For 11 films that contain fluorine we calculated the mean nearest-neighbour distance and surface energy with PET-MAD-S 1.6 in UPET, and the table collects the results.

| crystal | crystal structure | film | mean nearest-neighbour distance (Å) | surface energy (J/m²) |
|---|---|---|---|---|
| Li2PtF6(001) | P4_2/mnm | 18.3 Å | 1.945 | 0.42 |
| Au4N3F3(100) | C2 | 17.9 Å | 2.003 | 0.24 |
| Al4As3F3(010) | Cm | 5.9 Å | 2.038 | 0.62 |
| ZnHgF4(100) | Cmmm | 3.5 Å | 2.108 | 0.53 |
| Mg3Br4F2(100) | I4/mmm | 7.7 Å | 2.258 | 0.13 |
| PbF2(010) | Pnma | 7.7 Å | 2.335 | 0.34 |
| BaSrF4(100) | Pmn2_1 | 4.0 Å | 2.410 | 0.48 |
| Y2ClF(11-20) | R3m | 7.4 Å | 2.466 | 0.73 |
| Cs2NF(100) | Imm2 | 7.4 Å | 2.633 | -0.05 |
| SrBrF(100) | P4/nmm | 6.3 Å | 2.672 | 0.60 |
| Cs4RbF5(010) | C2/m | 4.3 Å | 2.720 | 0.27 |

The mean nearest-neighbour distance is largest for Cs4RbF5(010) (2.720 Å) and smallest for Li2PtF6(001) (1.945 Å). In this table there is no clear connection between the mean nearest-neighbour distance and the surface energy.